### On the density and mean nearest-neighbour distance of crystals of three elements

The table below lists the density and mean nearest-neighbour distance of 11 crystals of three elements, which I calculated with PBEsol in VASP 6.6.1. I have included the mean atomic mass, but it was not calculated in the same sense as the other columns. It comes from the formula alone.

```
crystal   structure  density (g/cm³)  mean atomic mass (u)  mean nearest-neighbour distance (Å)
TiSiO4         Cmcm            3.545                    23                                 1.67
YVO4       I4_1/amd            4.290                    34                                 1.81
MgSnO2       Pmn2_1            4.984                    44                                 2.04
MgZn2Te3     Cmc2_1            5.014                    90                                 2.65
NbCrSe4        Cmmm            5.966                    77                                 2.46
SiGePb           C2            6.427                   103                                 2.49
BaHgP      P6_3/mmc            7.525                   123                                 2.89
ZnCdO2         Pmmm            7.627                    52                                 2.18
Mn2Fe3Co       P3m1            9.334                    56                                 2.37
ZrTa2Ge3      P-3m1           10.159                   112                                 2.62
InW6Sn         Pm-3           16.835                   167                                 2.62
```

If we sort the table by density, TiSiO4 comes at one end with 3.545 g/cm³ and InW6Sn at the other with 16.835 g/cm³. As a rough rule, the higher the mean atomic mass, the higher the density, with some exceptions. Not every pair fits. For MgZn2Te3 and ZnCdO2 the mean atomic mass is 90 u and 52 u, the density 5.014 g/cm³ and 7.627 g/cm³, so MgZn2Te3 has the lower density in spite of its higher mean atomic mass. Density is mass over volume per atom, so MgZn2Te3 can be less dense than ZnCdO2 with heavier atoms only because each atom takes more room, at 29.690 Å³ against 11.419 Å³. If I average the density over the 4 crystals that contain oxygen, I get 5.111 g/cm³. For the rest the mean is 8.751 g/cm³.